Point defects in crystals that contain aluminium: distance to the site's neighbours and change in volume per atom

For 7 point defects in crystals that contain aluminium, the table gives distance to the site's neighbours and change in volume per atom. The values come from PET-MAD-S 1.6 calculations that I run in UPET.

```
crystal    crystal structure                      defect  mean distance to neighbours (Å)  change in volume (%)
Al3Ir               P6_3/mmc                    16.7% Zn                            2.466                 −0.36
Al                    I4/mmm                    1.56% Ir                            2.755                 −0.82
AlRu               CsCl type  Ir-doped, cell of 32 atoms                            2.596                  0.06
Al7Pt3                 Im-3m                    3.57% Ge                            2.600                 −0.11
Al5GaAsP5                 Cm                       10% S                            2.430                 −0.24
TaNbAl6               P4/mmm                    4.17% Zn                            2.806                 −0.09
AlIr2Si2               P-3m1                    8.33% Cu                            2.586                  0.22
```

In this table, the distance to the site's neighbours does not follow the change in volume per atom in any clear way. Al with 1.56% Ir has the smallest change in volume per atom, −0.82 %, and AlIr2Si2 with 8.33% Cu the largest, 0.22 %.